# Crystals of space group P4/mmm that contain oxygen: lattice parameter c, mean nearest-neighbour distance and formation energy

The table lists the lattice parameter c, mean nearest-neighbour distance and formation energy of 7 crystals of space group P4/mmm that contain oxygen, calculated with mBEEF in VASP 6.6.1.

| crystal | c (Å) | mean nearest-neighbour distance (Å) | formation energy (eV/atom) |
|---|---|---|---|
| Ba2TaFeO6 | 8.377 | 2.15 | −2.844 |
| BaTa2PbO6 | 8.157 | 2.20 | −2.579 |
| Sr2TaFeO6 | 8.134 | 2.11 | −2.860 |
| BaCaTa2O6 | 8.075 | 2.17 | −3.016 |
| Ca2TaFeO6 | 7.998 | 2.08 | −2.795 |
| LaYTi2O6 | 7.782 | 2.10 | −3.334 |
| Al2SnPbO6 | 7.370 | 1.99 | −2.009 |

- The lattice parameter c and the mean nearest-neighbour distance tend to rise together: where the lattice parameter c is larger, the mean nearest-neighbour distance is usually larger.
- The tendency does not hold for Ba2TaFeO6 and BaTa2PbO6. With a lattice parameter c of 8.377 Å against 8.157 Å, Ba2TaFeO6 still has a mean nearest-neighbour distance of 2.15 Å, which is smaller than the 2.20 Å of BaTa2PbO6.
- Crystals that contain barium (3 of them) average 8.203 Å in lattice parameter c, compared with 7.821 Å for the remaining entries.